### Table of densities for crystals of two elements

Calculations with PBE+SOC in VASP 6.6.1 gave the densities of 7 crystals of two elements. The table shows the results. The column for mean atomic mass does not come from the calculations. It is taken from the formula.

```
crystal             density (g/cm³)  mean atomic mass (u)
TiC (zinc blende)               3.8                 29.94
CuI (zinc blende)               5.6                 95.22
GaN (zinc blende)               5.9                 41.87
MoSb (zinc blende)              6.3                108.86
CdTe (rock salt)                6.9                120.00
HgTe (I-4m2)                    9.4                164.09
TaN (NiAs type)                14.8                 97.48
```

Crystals with a higher density mostly have a higher mean atomic mass as well. TaN and CdTe break the pattern. The density is 14.8 g/cm³ for TaN and 6.9 g/cm³ for CdTe. The mean atomic mass is 97.48 u for TaN and 120.00 u for CdTe, so that of TaN is lower. More room per atom explains why CdTe is less dense than TaN. The volume per atom is 28.8 Å³ for CdTe and 10.9 Å³ for TaN. This outweighs the heavier atoms of CdTe. The density ranges from 3.8 g/cm³ for TiC to 14.8 g/cm³ for TaN.